## Germanium-doped crystals that contain selenium: distance to the site's neighbours and change in volume per atom

The table below lists the distance to the site's neighbours and change in volume per atom of 13 germanium-doped crystals that contain selenium, all calculated with PET-OMat-S+D3(BJ) in UPET.

\begin{tabular}{lrrrr}
\hline
crystal & crystal structure & defect & mean distance to neighbours (Å) & change in volume (\%) \\
\hline
Ga3InSe3S & P3m1 & Ge-doped, cell of 32 atoms & 2.43 & 0.251 \\
Ga8Se7S & Cm & Ge-doped, cell of 32 atoms & 2.44 & -0.045 \\
Ga2SeS & P-6m2 & Ge-doped, cell of 32 atoms & 2.47 & -0.295 \\
Ga4Te2SeS & P3m1 & Ge-doped, cell of 32 atoms & 2.50 & 0.763 \\
Ga3InTe2Se2 & P3m1 & Ge-doped, cell of 32 atoms & 2.55 & 0.468 \\
Ga2In2Se3S & P3m1 & Ge-doped, +1\% biaxial strain in the (0001) plane, cell of 32 atoms & 2.57 & 0.239 \\
InSe & P-6m2 & Ge-doped, +1.5\% biaxial strain in the (0001) plane, cell of 32 atoms & 2.58 & -0.321 \\
Ga3InTeSe3 & P3m1 & Ge-doped, cell of 32 atoms & 2.60 & -1.257 \\
MoSe2 & P6\_3/mmc & Ge-doped, cell of 24 atoms & 2.61 & -0.999 \\
Ga2TeSe & P6\_3mc & Ge-doped, cell of 32 atoms & 2.62 & -0.069 \\
Al3Tl3TeSe5 & Cm & Ge-doped, cell of 36 atoms & 2.66 & 0.029 \\
GaIn3Te2Se2 & P3m1 & Ge-doped, cell of 32 atoms & 2.69 & -1.463 \\
Sb4Te3Se3 & P-1 & Ge-doped, cell of 30 atoms & 2.93 & -1.519 \\
\hline
\end{tabular}

The change in volume per atom and the distance to the site's neighbours broadly move in opposite directions here, with a larger change in volume per atom typically paired with a smaller distance to the site's neighbours. Ge-doped Al3Tl3TeSe5 and Ge-doped InSe break the pattern: Ge-doped Al3Tl3TeSe5 has the larger change in volume per atom of the two (0.029 % versus -0.321 %), and still its distance to the site's neighbours (2.66 Å) is larger than that of Ge-doped InSe (2.58 Å).

Ge-doped Sb4Te3Se3 shows the largest distance to the site's neighbours in this set, 2.93 Å, and Ge-doped Ga3InSe3S the smallest, 2.43 Å. The 5 crystals that contain sulfur have a mean distance to the site's neighbours of 2.48 Å, while the others average 2.66 Å.